**Selected crystals of four elements: calculated effective electron mass, effective hole mass and band gap**

The table lists the effective electron mass, effective hole mass and band gap of 7 crystals of four elements, calculated with r2SCAN+D3(BJ) in the unnamed code. The atomic positions and cell shapes come from an earlier relaxation with PBEsol.

```
crystal,electron mass (mₑ),hole mass (mₑ),band gap (eV)
Ga2In3As2P3 (R3m),0.067,0.16,0.531
Al3Ga4InSb8 (Pm),0.071,0.11,0.583
AlIn4As3P2 (I-4m2),0.067,0.15,0.925
Al3Ga4InAs8 (Pm),0.093,0.18,1.131
LaTa2AgO7 (I-4m2),0.537,2.35,1.626
Mg2SiSnN4 (I-4),0.275,1.09,2.620
MgZnSn2O6 (R3),0.266,2.08,2.649
```

The table shows a broad positive relation between effective hole mass and effective electron mass: a larger effective hole mass usually accompanies a larger effective electron mass. A deviation: Ga2In3As2P3 has effective hole mass 0.16 mₑ and effective electron mass 0.067 mₑ, while Al3Ga4InSb8 has effective hole mass 0.11 mₑ and effective electron mass 0.071 mₑ. Although the effective hole mass of Ga2In3As2P3 is larger, its effective electron mass is smaller. Crystals that contain indium (4 in the table) average 0.15 mₑ in effective hole mass, against 1.84 mₑ for the others. Extremes of effective hole mass: maximum 2.35 mₑ (LaTa2AgO7), minimum 0.11 mₑ (Al3Ga4InSb8).